### Table of effective electron mass and density for crystals that contain indium

All values in the table below are results of calculations with PBEsol in VASP. They give the effective electron mass and density of 8 crystals that contain indium.

| crystal | electron mass (mₑ) | density (g/cm³) |
|---|---|---|
| La2ScInO6 (Fm-3m) | 0.7 | 6.546 |
| Sc4Al2GaInN8 (Cmmm) | 0.3 | 5.221 |
| Al3Ga2In2As7 (I-4m2) | 0.1 | 4.765 |
| Ga2In3P5 (R3m) | 0.1 | 4.563 |
| ScIn3O6 (R32) | 0.3 | 6.447 |
| Y3Al2GaIn2N8 (Cm) | 0.5 | 6.382 |
| Y2Sc3Al3InN9 (P31m) | 0.4 | 5.293 |
| InCuW2O8 (C2/c) | 1.3 | 8.101 |

The density ranges from 4.563 g/cm³ for Ga2In3P5 to 8.101 g/cm³ for InCuW2O8. Crystals with a higher density tend to have a larger effective electron mass as well. The tendency does not hold for ScIn3O6 and Y2Sc3Al3InN9. With a density of 6.447 g/cm³, ScIn3O6 exceeds Y2Sc3Al3InN9 (5.293 g/cm³), but the effective electron mass of ScIn3O6, 0.3 mₑ, is smaller than that of Y2Sc3Al3InN9, 0.4 mₑ. A mean density of 7.031 g/cm³ is found for the 3 crystals that contain oxygen, and one of 5.245 g/cm³ for the rest.